Computed values of band gaps for crystals of two elements

This table holds calculated band gaps for 9 crystals of two elements. I ran the calculations in VASP 6.6.1 at the HSE06 level. The structures used here were relaxed beforehand with PBE. The mean atomic mass in the table is not a calculated result. It follows from the formula.

```
crystal,band gap (eV),mean atomic mass (u)
PbI2 (rutile),2.72,153.67
HgO (rock salt),0.00,108.29
CuBr (zinc blende),2.13,71.72
HfO2 (Pca2_1),5.99,70.16
NiAs2 (Pa-3),0.00,69.51
RuSi (P2_13),0.76,64.58
BAs (NiAs type),0.00,42.87
ZrO2 (Pca2_1),5.52,41.07
Nb2O5 (C2/c),3.97,37.97
```

In mean atomic mass, HfO2 and NiAs2 are almost equal, at 70.16 u and 69.51 u. In band gap they are not, at 5.99 eV and 0.00 eV. Knowing the mean atomic mass of a crystal in this table tells little about its band gap.